**Table of Fermi velocity, basal-plane product of resistivity and mean free path and lattice parameter a for crystals of space group R-3m that contain platinum**

This entry covers 7 crystals of space group R-3m that contain platinum. Their Fermi velocity, basal-plane product of resistivity and mean free path and lattice parameter a come from PBE calculations run in VASP 6.6.1.

| crystal | mean Fermi velocity (×10⁵ m/s) | basal-plane product of resistivity and mean free path (×10⁻¹⁶ Ω m²) | a (Å) |
|---|---|---|---|
| CoNi2Pt | 3.036 | 4.92 | 2.62 |
| FeNi2Pt | 3.233 | 5.44 | 2.64 |
| Co2PtRh | 3.273 | 4.93 | 2.67 |
| Ni2PdPt | 2.857 | 5.30 | 2.71 |
| CoPtO2 | 5.372 | 14.92 | 2.85 |
| CoPtSe2 | 2.821 | 11.78 | 3.39 |
| CoPtTe2 | 3.043 | 12.85 | 3.63 |

The largest basal-plane product of resistivity and mean free path belongs to CoPtO2, and the smallest to CoNi2Pt. The basal-plane product of resistivity and mean free path mostly rises along with the lattice parameter a.

It does not hold for Co2PtRh and FeNi2Pt. Here the crystal with the larger lattice parameter a, Co2PtRh (2.67 Å against 2.64 Å), is also the one whose basal-plane product of resistivity and mean free path is smaller (4.93 ×10⁻¹⁶ Ω m² against 5.44 ×10⁻¹⁶ Ω m²). Averaged over the 3 crystals that contain nickel, the basal-plane product of resistivity and mean free path is 5.22 ×10⁻¹⁶ Ω m². For the rest it is 11.12 ×10⁻¹⁶ Ω m².